The table below lists the ionisation energy, minimum direct gap and electron affinity of 10 films with (11-20) faces, calculated with r2SCAN in GPAW 26.7.0. Before these calculations, all structures were relaxed using PBEsol.

| crystal | crystal structure | film | ionisation energy (eV) | minimum direct gap (eV) | electron affinity (eV) |
|---|---|---|---|---|---|
| Si2GeC(11-20) | P3m1 | 6.8 Å | 4.6 | 0.7 | 4.370 |
| SiGe3(11-20) | P3m1 | 11.8 Å, H-capped | 4.6 | 1.4 | 3.389 |
| AlGaPN(11-20) | P3m1 | 7.0 Å | 5.6 | 1.5 | 4.079 |
| Ga2InAs2P(11-20) | P3m1 | 8.1 Å | 5.3 | 1.7 | 3.923 |
| AlGa2As3(11-20) | – | 8 Å, As at the surface | 5.4 | 1.7 | 4.053 |
| GaAlAs2(11-20) | P3m1 | 10.0 Å | 5.6 | 1.9 | 3.926 |
| In3As2P(11-20) | P3m1 | 4.2 Å | 5.4 | 2.0 | 3.520 |
| GaInP2(11-20) | R3m | 4.0 Å | 5.7 | 2.4 | 3.619 |
| SiGe(11-20) | wurtzite | 3.9 Å, H-capped | 5.7 | 3.5 | 2.420 |
| Na3YCl6(11-20) | R-3 | 10.5 Å | 7.3 | 5.0 | 2.287 |

Of all entries, Na3YCl6(11-20) has the largest minimum direct gap at 5.0 eV, while Si2GeC(11-20) has the smallest at 0.7 eV. As a general tendency, a larger minimum direct gap goes with a higher ionisation energy in this table. One exception: In3As2P(11-20) has the larger minimum direct gap (2.0 eV against 1.5 eV for AlGaPN(11-20)), yet its ionisation energy (5.4 eV) is lower than that of AlGaPN(11-20) (5.6 eV).